## Crystals that contain boron: calculated Poisson's ratio and Debye temperature

The following table reports calculated values of the Poisson's ratio and Debye temperature for 17 crystals that contain boron, obtained at the GFN1-xTB level in tblite 0.8.0.

| crystal | structure | Poisson's ratio | elastic Debye temperature (K) |
|---|---|---|---|
| Ga2InBAs4 | P3m1 | 0.338 | 264.81 |
| Al3BAs2P2 | P3m1 | 0.304 | 417.80 |
| Al6GaBP8 | F-43m | 0.290 | 470.52 |
| BAs | zinc blende | 0.179 | 677.57 |
| B5SbAs2P2 | R3m | 0.190 | 683.89 |
| AlB3P4 | P-4m2 | 0.235 | 753.80 |
| AlB3PN3 | Cm | 0.301 | 782.29 |
| B4As3N | P-43m | 0.181 | 782.89 |
| B3AsPN | Cm | 0.265 | 808.73 |
| B4AsP3 | R3m | 0.175 | 869.16 |
| B6AsP2N3 | P31m | 0.201 | 1028.11 |
| B8P7N | P3m1 | 0.175 | 1035.69 |
| B2PN | Pmn2_1 | 0.179 | 1228.47 |
| B6AsN5 | Cm | 0.185 | 1305.47 |
| B3PN2 | Imm2 | 0.170 | 1391.58 |
| B3PN2 | Cmc2_1 | 0.163 | 1416.09 |
| BN | wurtzite | 0.145 | 1839.75 |

- In most of these crystals a higher Debye temperature is matched by a lower Poisson's ratio, although this holds as a tendency rather than a rule.
- One pair that goes against it is B3AsPN and BAs. Although B3AsPN has the higher Debye temperature, 808.73 K compared with 677.57 K, its Poisson's ratio of 0.265 is higher than the 0.179 of BAs.
- The highest Poisson's ratio in the set belongs to Ga2InBAs4 (0.338), and the lowest to BN (0.145).
- AlB3PN3 and B4As3N have nearly the same Debye temperature, 782.29 K and 782.89 K, but clearly different Poisson's ratios, 0.301 and 0.181.
- Those 4 crystals in the table that contain aluminium show a mean Poisson's ratio of 0.282, the rest one of 0.196.